Survey of mean nearest-neighbour distance and work function across films that contain titanium

We consider 10 films that contain titanium. Their mean nearest-neighbour distance and work function were computed in VASP at the PBEsol level and are listed below.

```
crystal          crystal structure                    film  mean nearest-neighbour distance (Å)  work function (eV)
Ti3Al2Ga(100)                 C2/m                   8.4 Å                                2.748               4.005
ZrTiCo2(110)                     –  8 Å, Zr at the surface                                2.466               3.551
Ti2Ni3Pt3(111)                   –  9 Å, Ni at the surface                                2.476               4.736
TiTaO4(010)                   Cmmm                  13.5 Å                                1.960               4.316
TiNiGe(100)                   Pnma                  12.4 Å                                2.375               2.994
TiNbSi4(0001)                    –  9 Å, Ti at the surface                                2.562               3.945
TiSi2(001)                    Cmcm                   3.6 Å                                2.442               4.345
TiCd(100)                   P4/nmm                  10.0 Å                                2.762               3.696
Ti2Rh2SbAs(110)                  –  8 Å, Sb at the surface                                2.488               4.306
TiTaMo2(010)                  Imm2                   6.7 Å                                2.647               4.683
```

The work function reaches its maximum for Ti2Ni3Pt3(111) and its minimum for TiNiGe(100). The two values are 4.736 eV and 2.994 eV. For these crystals, the mean nearest-neighbour distance and the work function appear to be unrelated. Compare ZrTiCo2(110) and Ti2Ni3Pt3(111). Their mean nearest-neighbour distance is nearly the same, 2.466 Å and 2.476 Å. Their work function, however, differs clearly: 3.551 eV and 4.736 eV.